# Crystals that contain bismuth: maximum atomic spin moments

Calculations with r2SCAN in VASP gave the maximum atomic spin moments of 18 crystals that contain bismuth. The table shows the results. The crystal structures had been relaxed with PBE+U before these calculations. The column for mean atomic mass does not come from the calculations. It is taken from the formula.

```
crystal       structure  mean atomic mass (u)  max. spin moment of an atom (μB)
V2Tl3BiO8         P-3m1                    75                               0.0
Fe2Pb4Bi2O13       Imm2                    75                               3.6
Sr2CoBi2O6         Cmmm                    68                               2.4
Ba5Co2BiO10          Cm                    65                               2.8
BaCr2Bi2O7           C2                    64                               2.7
Mn3Bi4O6F6        I-43m                    64                               4.6
BiFeO3              R3c                    63                               4.0
Mn3FeBi4O12          R3                    62                               4.0
Sr3NiBiO6          C2/c                    57                               1.1
K2Co2Bi2O7         C2/m                    56                               2.9
Ga2Ni2Bi2O9        Pbam                    55                               0.9
Ni2BiAsO6          Cmcm                    50                               1.7
V4Bi2O11           C2/m                    47                               1.1
CaMn4BiO7            C2                    45                               4.3
Cr2Co3BiO8         R-3m                    44                               2.7
Na3Mn2BiO6         Fddd                    40                               4.5
Cr3BiF12          Im-3m                    37                               2.9
Li3Fe2BiO6         C2/m                    36                               4.1
```

The smallest maximum atomic spin moment belongs to V2Tl3BiO8 (0.0 μB). The largest belongs to Mn3Bi4O6F6 (4.6 μB). There is no clear trend between the maximum atomic spin moment and the mean atomic mass among these crystals. We can split the table in two. The 4 crystals that contain manganese average 4.3 μB in maximum atomic spin moment. The others average 2.4 μB.